For 14 crystals of space group I-4m2, the minimum direct gaps were computed at the r2SCAN level in VASP 6.6.1 and are listed here. The crystal structures had been relaxed with PBEsol before these calculations. We did not compute the mean atomic mass. It was obtained from the chemical formula.

| crystal | minimum direct gap (eV) | mean atomic mass (u) |
|---|---|---|
| Zn2HgSe2S | 0.9 | 86.9 |
| Si9Ge | 0.7 | 32.5 |
| Si9Pb | 0.2 | 46.0 |
| Sc2GeTe2Se2 | 0.5 | 82.2 |
| Zn4CdSe5 | 1.7 | 76.9 |
| Si9Sn | 0.4 | 37.1 |
| ZrGeO4 | 4.0 | 38.0 |
| Zn2CdSe3 | 1.5 | 80.0 |
| Ga2BAs3 | 0.8 | 62.5 |
| AlIn2As3 | 0.8 | 80.2 |
| MgZn2S3 | 3.1 | 41.9 |
| Al3Ga2SbAs4 | 1.3 | 64.2 |
| ZrTiO4 | 2.9 | 33.8 |
| In5As2P3 | 0.7 | 81.7 |

Of the crystals in the table, ZrGeO4 had the largest minimum direct gap (4.0 eV) and Si9Pb the smallest minimum direct gap (0.2 eV). We found no clear connection between the mean atomic mass and the minimum direct gap of these crystals. The minimum direct gap fell steadily along Si9Ge 0.7 eV, Si9Sn 0.4 eV, Si9Pb 0.2 eV, a series in which one element was replaced by the next one down its group.